Crystals that contain iron: net spin moment per atom and volume per atom

This table gives calculated values of net spin moment per atom and volume per atom for 15 crystals that contain iron. The calculations were done with PBE in VASP 6.6.1.

```
crystal               net moment per atom (μB)  volume per atom (Å³)
Sr3Mg3FeBi4 (P6_3mc)                     0.207                 31.60
La7ZnFe2 (P4/mbm)                        0.040                 28.58
SrFe4Sb12 (Im-3)                         0.116                 23.04
Cd3Fe2As3P7 (R3m)                        0.390                 21.07
In8Fe3Ni2 (I-42m)                        0.164                 19.05
CaFeSO (Cmc2_1)                          0.000                 16.91
Ti4Fe4Ge5Sn2 (Fmm2)                      0.205                 15.50
Nb3Ga6Fe2 (Pmmn)                         0.000                 15.36
YAl9Fe3 (C2/m)                           0.248                 15.08
MnFeNi3PdPt2 (Amm2)                      1.219                 13.22
YV2Fe10 (Immm)                           1.280                 12.88
Cd2Fe6CN (P4/mmm)                        1.239                 11.89
Fe9Co7 (Pm-3m)                           2.296                 11.50
Fe3Ni2 (C2/m)                            1.803                 11.46
Fe8Co3Si5 (Pm-3m)                        0.777                 10.73
```

In most cases, a crystal whose net spin moment per atom is larger has a smaller volume per atom. Compared with Nb3Ga6Fe2, Sr3Mg3FeBi4 has the larger net spin moment per atom (0.207 μB against 0.000 μB), yet its volume per atom of 31.60 Å³ is larger than the 15.36 Å³ of Nb3Ga6Fe2. The net spin moment per atom of Sr3Mg3FeBi4 is 0.207 μB, very close to the 0.205 μB of Ti4Fe4Ge5Sn2. Their volume per atom, on the other hand, is quite different, at 31.60 Å³ and 15.50 Å³.

Measured volumes are usually slightly smaller than those from PBE, so its densities tend to be slightly too low.